Point defects in crystals that contain strontium compared by change in volume per atom and distance to the site's neighbours

The table lists the change in volume per atom and distance to the site's neighbours of 12 point defects in crystals that contain strontium, all calculated with rigid-ion Morse in LAMMPS.

```
crystal     crystal structure                      defect  change in volume (%)  mean distance to neighbours (Å)
Sr4SnO6                  R-3c  Ge-doped, cell of 44 atoms                  -1.4                             1.92
SrO                 rock salt  Ca-doped, cell of 32 atoms                  -1.3                             2.48
SrTiO3       cubic perovskite  Mg-doped, cell of 35 atoms                  -1.1                             2.74
Sr2ZrTiO6                I4/m  Ca-doped, cell of 40 atoms                  -0.8                             2.83
BaSrTiSnO6              F-43m  Mg-doped, cell of 40 atoms                  -0.2                             2.76
SrSnO3                   Pnma  Zr-doped, cell of 40 atoms                   0.7                             2.08
SrZrO3                   Pnma  Ba-doped, cell of 40 atoms                   0.9                             2.83
Sr2ZrSnO6                I4/m  Ba-doped, cell of 30 atoms                   1.0                             2.85
Sr3Ca2O5                 C2/m  Ba-doped, cell of 30 atoms                   1.4                             2.62
Sr3Sc2O6               I4/mmm  Ba-doped, cell of 33 atoms                   1.6                             2.72
Sr2GeO4                  Ama2  Ba-doped, cell of 28 atoms                   2.6                             2.73
BaSr2Ti3O9              P-3m1  Zr-doped, cell of 30 atoms                   2.8                             2.08
```

The distance to the site's neighbours ranges from 1.92 Å for Ge-doped Sr4SnO6 up to 2.85 Å for Ba-doped Sr2ZrSnO6. For these crystals, there is no evident connection between the distance to the site's neighbours and the change in volume per atom. Mg-doped SrTiO3 and Ba-doped Sr2GeO4 have nearly the same distance to the site's neighbours, 2.74 Å and 2.73 Å, but clearly different changes in volume per atom, -1.1 % and 2.6 %.